# The volumes per atom of crystals of space group C2/m

The table lists the volumes per atom of 9 crystals of space group C2/m, calculated with SevenNet-l3i5 in SevenNet. Note on the mass column: these values follow from the formulas and are not calculated results.

| crystal | volume per atom (Å³) | mean atomic mass (u) |
|---|---|---|
| Sr2TaSnO6 | 14.4 | 57.09 |
| HfNb3O8 | 12.5 | 48.77 |
| Zr3HfN4 | 12.1 | 63.52 |
| CdNi3O4 | 10.4 | 44.06 |
| Ge3SnO8 | 10.4 | 38.72 |
| BiAs | 30.3 | 141.95 |
| NaLi3C2O6 | 10.9 | 13.65 |
| TaVO5 | 13.1 | 44.56 |
| WMo3N2 | 12.2 | 83.28 |

A mean volume per atom of 11.9 Å³ is found for the 6 crystals that contain oxygen, against 18.2 Å³ for the remaining ones. Crystals with a higher mean atomic mass tend to have a larger volume per atom as well, though not without exception. Compare Zr3HfN4 with TaVO5: the mean atomic mass is higher for Zr3HfN4 (63.52 u) than for TaVO5 (44.56 u), while the volume per atom of Zr3HfN4 (12.1 Å³) is smaller than that of TaVO5 (13.1 Å³). This is an exception to the tendency.